Distance to the site's neighbours and density of states near the Fermi level for a set of point defects in crystals that contain gallium

The distance to the site's neighbours and density of states near the Fermi level in this table were calculated for 13 point defects in crystals that contain gallium with PBEsol. The calculations were run in VASP.

| crystal | crystal structure | defect | mean distance to neighbours (Å) | DOS within 0.4 eV of the Fermi level (states/eV per atom) |
|---|---|---|---|---|
| Ga2PN | P3m1 | C-doped, cell of 36 atoms | 1.97 | 0.10 |
| GaIn3Sb4 | P3m1 | 6.25% Te | 2.85 | 0.11 |
| Al3Ga3PN5 | P3m1 | S-doped, cell of 36 atoms | 2.33 | 0.14 |
| GaInSbP | P3m1 | 25% Si | 2.47 | 0.17 |
| Ga2AsN | R3m | 25% S | 2.52 | 0.18 |
| Ga2Cu | P4/mmm | Zn-doped, cell of 24 atoms | 2.69 | 0.27 |
| MgGaAu | P-62m | 11.1% In | 2.83 | 0.30 |
| Al2GaInSb4 | P222 | 16.7% Cd | 2.99 | 0.38 |
| Sr2Al2GaGe | Pmm2 | Pb-doped, cell of 24 atoms | 2.66 | 0.38 |
| Nb3Ga2 | P4/mbm | 12.5% Si | 2.62 | 0.41 |
| AlGaNi2 | Heusler | Pb-doped, cell of 32 atoms | 2.60 | 0.46 |
| CsGaRe2O6 | P4/mmm | 16.7% N | 1.90 | 0.47 |
| Ti6AlGaC2 | P4/mmm | 8.33% Mg | 2.07 | 0.65 |

The distance to the site's neighbours ranges from 1.90 Å for CsGaRe2O6 with 16.7% N to 2.99 Å for Al2GaInSb4 with 16.7% Cd. For the crystals listed, the density of states near the Fermi level and the distance to the site's neighbours appear to be unrelated in any clear way. The 3 crystals that contain indium have a mean distance to the site's neighbours of 2.77 Å, and the others one of 2.42 Å.